## Table of calculated electron affinity, mean nearest-neighbour distance, ionisation energy and band gap for films with (010) faces

All values of electron affinity, mean nearest-neighbour distance, ionisation energy and band gap in the table refer to 18 films with (010) faces and were computed with the unnamed code at the PBEsol level.

| crystal | crystal structure | film | electron affinity (eV) | mean nearest-neighbour distance (Å) | ionisation energy (eV) | band gap (eV) |
|---|---|---|---|---|---|---|
| TlAgSe(010) | Pnma | 11.5 Å | 3.86 | 2.7428 | 4.73 | 0.877 |
| Sc2GeTe3Se(010) | Imm2 | 5.8 Å | 4.27 | 2.6933 | 4.68 | 0.412 |
| SrSnS2(010) | P2_1/c | 5.8 Å | 2.31 | 2.6669 | 3.81 | 1.498 |
| ZnCdTe2(010) | Cm | 6.6 Å | 3.68 | 2.6408 | 5.23 | 1.550 |
| Ag2SiTe3(010) | Cmc2_1 | 3.8 Å | 3.90 | 2.5215 | 5.06 | 1.162 |
| In3BiS6(010) | P2_1/m | 7.7 Å | 4.77 | 2.4795 | 6.10 | 1.324 |
| AlGaIn2As3P(010) | Cm | 10.3 Å | 4.28 | 2.4446 | 5.11 | 0.827 |
| AlAuAsBr(010) | Cc | 9.1 Å | 3.56 | 2.4221 | 5.30 | 1.744 |
| Mg2CdSeS2(010) | Cmc2_1 | 7.1 Å | 3.77 | 2.4160 | 6.26 | 2.488 |
| Zn2SeS(010) | Cm | 7.8 Å | 3.69 | 2.3033 | 5.86 | 2.176 |
| SrS3(010) | Aea2 | 8.1 Å | 3.61 | 2.2918 | 5.03 | 1.420 |
| HgP4(010) | P2_1/c | 10.4 Å | 4.47 | 2.2645 | 4.95 | 0.477 |
| ZrO2(010) | Pca2_1 | 10.1 Å | 3.75 | 2.0576 | 7.08 | 3.333 |
| ZrTiPb2O6(010) | Amm2 | 12.0 Å | 3.11 | 2.0284 | 5.48 | 2.365 |
| GaInN2(010) | Cm | 5.0 Å | 4.75 | 1.9466 | 5.39 | 0.644 |
| SrW2O6(010) | C2/m | 13.2 Å | 4.60 | 1.9336 | 5.96 | 1.365 |
| TaGaO4(010) | P2/c | 16.7 Å | 4.31 | 1.9088 | 7.60 | 3.287 |
| GeTe2O6(010) | P2_1/c | 13.8 Å | 4.22 | 1.8894 | 6.78 | 2.562 |

In general, a larger band gap goes along with a higher ionisation energy in this set. This trend does not hold for every pair, however. Of SrSnS2(010) and GaInN2(010), SrSnS2(010) has the larger band gap (1.498 eV against 0.644 eV), yet its ionisation energy (3.81 eV) is lower than that of GaInN2(010) (5.39 eV). Among the crystals in the table, TaGaO4(010) has the highest ionisation energy (7.60 eV), whereas SrSnS2(010) has the lowest (3.81 eV). A mean ionisation energy of 6.58 eV is found for the 5 crystals that contain oxygen, against 5.19 eV for the remaining crystals.